Tantalum-doped crystals: density of states near the Fermi level and change in volume per atom

Listed below are the density of states near the Fermi level and change in volume per atom of 8 tantalum-doped crystals, as calculated in VASP with PBE.

```
crystal  crystal structure                                                               defect  DOS within 0.4 eV of the Fermi level (states/eV per atom)  change in volume (%)
MoO2              P4_2/mnm                                           Ta-doped, cell of 24 atoms                                                      0.395                   1.0
Mo                     bcc                                           Ta-doped, cell of 32 atoms                                                      0.624                   0.4
WMo3N4               P-3m1                                           Ta-doped, cell of 32 atoms                                                      0.400                   0.4
Ti                     fcc                                           Ta-doped, cell of 27 atoms                                                      1.686                   0.2
TiAlAs                Fdd2  Ta-doped, +2.4% biaxial strain in the (001) plane, cell of 24 atoms                                                      0.348                   0.0
TiNbCo4              F-43m                                           Ta-doped, cell of 24 atoms                                                      1.511                   0.0
HfOs2             P6_3/mmc                                           Ta-doped, cell of 36 atoms                                                      0.886                  -0.4
Zr2HfN3             I4/mmm                                           Ta-doped, cell of 30 atoms                                                      0.331                  -0.6
```

Among these crystals, the change in volume per atom is largest for Ta-doped MoO2 (1.0 %) and smallest for Ta-doped Zr2HfN3 (-0.6 %). Within this table, the change in volume per atom and the density of states near the Fermi level show no clear relation to each other.